# Calculated mean nearest-neighbour distance, density and density of states near the Fermi level of crystals of space group Cmcm

Unnamed-code calculations at the r2SCAN level were carried out for 9 crystals of space group Cmcm, and the resulting mean nearest-neighbour distance, density and density of states near the Fermi level are tabulated below. No calculation is required for the mean atomic mass, which is determined by the formula.

\begin{tabular}{lrrrr}
\hline
crystal & mean nearest-neighbour distance (Å) & mean atomic mass (u) & density (g/cm³) & DOS within 0.2 eV of the Fermi level (states/eV per atom) \\
\hline
CaSn & 3.086 & 79.4 & 4.348 & 0.425 \\
Ti2Ta & 2.773 & 92.2 & 8.716 & 1.159 \\
CaSi & 2.764 & 34.1 & 2.388 & 0.369 \\
Ti2Nb & 2.759 & 62.9 & 5.941 & 1.216 \\
ScZnPd & 2.682 & 72.3 & 7.038 & 0.563 \\
ZrCu & 2.638 & 77.4 & 7.388 & 0.895 \\
Ti2V & 2.635 & 48.9 & 5.127 & 1.213 \\
AlNi & 2.372 & 42.8 & 5.815 & 0.402 \\
HfB & 2.209 & 94.7 & 12.178 & 0.425 \\
\hline
\end{tabular}

Crystals with a higher mean atomic mass tend to have a higher density as well. This tendency is not followed by CaSn and Ti2Nb. Although CaSn has the higher mean atomic mass (79.4 u against 62.9 u), its density is lower (4.348 g/cm³ against 5.941 g/cm³). The lower density of CaSn compared with Ti2Nb, despite the heavier atoms of CaSn, results from its larger volume per atom, 30.323 Å³ against 17.575 Å³. Density being the mean atomic mass over the volume per atom, this difference in volume accounts for the result. A steady rise of the density is observed down the group in the series Ti2V 5.127 g/cm³, Ti2Nb 5.941 g/cm³, Ti2Ta 8.716 g/cm³, in which only one element is changed.